Here are 12 crystals that contain selenium with their effective electron mass, shear modulus and mean nearest-neighbour distance. The values come from HISS calculations run in the unnamed code.

| crystal | electron mass (mₑ) | shear modulus (GPa) | mean nearest-neighbour distance (Å) |
|---|---|---|---|
| Zn2SeO (P-4m2) | 0.18 | 37.69 | 2.170 |
| Al2Cu2SeS3 (C2) | 0.32 | 36.53 | 2.288 |
| MgCu2SiSe4 (I-42m) | 0.19 | 27.08 | 2.355 |
| Ga2CuAgTe2SeS (P1) | 0.15 | 24.75 | 2.432 |
| Li2Al2SeS3 (C2) | 0.40 | 24.28 | 2.311 |
| MgCuAgSiSe4 (I-4) | 0.19 | 21.64 | 2.382 |
| LiGa2AgSe4 (I-4) | 0.19 | 21.15 | 2.452 |
| LiGaSe2 (I-42d) | 0.26 | 21.04 | 2.434 |
| Mg2AlAgSe4 (I-42m) | 0.20 | 18.98 | 2.467 |
| Cd2SeO (P-4m2) | 0.14 | 18.89 | 2.370 |
| GaInAg2TeSe3 (P1) | 0.12 | 18.03 | 2.521 |
| MgAg2SiSe4 (I-42m) | 0.19 | 17.20 | 2.410 |

The highest shear modulus here belongs to Zn2SeO, at 37.69 GPa. The lowest shear modulus belongs to MgAg2SiSe4, at 17.20 GPa. The mean nearest-neighbour distance and the shear modulus tend to move in opposite directions here. Where the mean nearest-neighbour distance is larger, the shear modulus is usually lower. It doesn't hold for Ga2CuAgTe2SeS and Cd2SeO. With 2.432 Å against 2.370 Å, Ga2CuAgTe2SeS has the larger mean nearest-neighbour distance of the two, yet its shear modulus (24.75 GPa) is higher than that of Cd2SeO (18.89 GPa). Split the table by whether the crystals contain silver: the 6 that do average 20.29 GPa in shear modulus, the others 27.59 GPa.